What the table holds is the mean nearest-neighbour distance and band gap of 9 films with (11-20) faces that contain oxygen, and every value comes from a PBEsol calculation run in Quantum ESPRESSO 7.5.

| crystal | crystal structure | film | mean nearest-neighbour distance (Å) | band gap (eV) |
|---|---|---|---|---|
| LiCoO2(11-20) | P6_3mc | 5.6 Å | 1.85 | 0.00 |
| CdGeO3(11-20) | R-3c | 5.3 Å | 1.92 | 1.28 |
| LiGaO2(11-20) | R-3m | 7.3 Å | 1.93 | 2.47 |
| LiNbO2(11-20) | P6_3/mmc | 4.3 Å | 1.93 | 0.00 |
| GaInO3(11-20) | R3c | 7.9 Å | 1.94 | 1.45 |
| ZnCdO2(11-20) | R3m | 6.7 Å | 1.96 | 0.88 |
| ZrZnO3(11-20) | R3c | 7.9 Å | 1.97 | 3.21 |
| Sc2O3(11-20) | R3m | 5.1 Å | 1.97 | 3.50 |
| BaTaSbO6(11-20) | P312 | 5.4 Å | 1.98 | 2.58 |

Here's one grouping: 3 crystals that contain lithium, with a mean band gap of 0.82 eV, and the others, with a mean of 2.15 eV. There's a trend here: go to a larger mean nearest-neighbour distance and the band gap tends to be larger too. Take ZnCdO2(11-20) and LiGaO2(11-20), though. The mean nearest-neighbour distance of ZnCdO2(11-20) is larger, 1.96 Å to 1.93 Å, but its band gap, at 0.88 eV, is smaller than the 2.47 eV of LiGaO2(11-20).